### The volume per atom, elastic constant C12, transverse speed of sound and Poisson's ratio of crystals of the Cu3Au type that contain platinum

Using r2SCAN as implemented in the unnamed code, the volume per atom, elastic constant C12, transverse speed of sound and Poisson's ratio were computed for 6 crystals of the Cu3Au type that contain platinum. The table summarizes these values.

```
crystal  volume per atom (Å³)  C12 (GPa)  transverse speed of sound (km/s)  Poisson's ratio
PtIr3                   14.46        252                              2.88            0.277
Ni3Pt                   11.89        175                              2.69            0.317
TiPt3                   15.07        201                              2.61            0.300
VPt3                    14.81        191                              2.58            0.296
AlPt3                   14.71        196                              2.42            0.320
TaPt3                   15.65        230                              1.90            0.380
```

The volume per atom ranges from 11.89 Å³ for Ni3Pt to 15.65 Å³ for TaPt3. A higher transverse speed of sound usually goes together with a smaller volume per atom in this table. Not every pair follows this rule. With 2.61 km/s against 2.42 km/s, TiPt3 has a higher transverse speed of sound than AlPt3, but its volume per atom is larger: 15.07 Å³ compared with 14.71 Å³.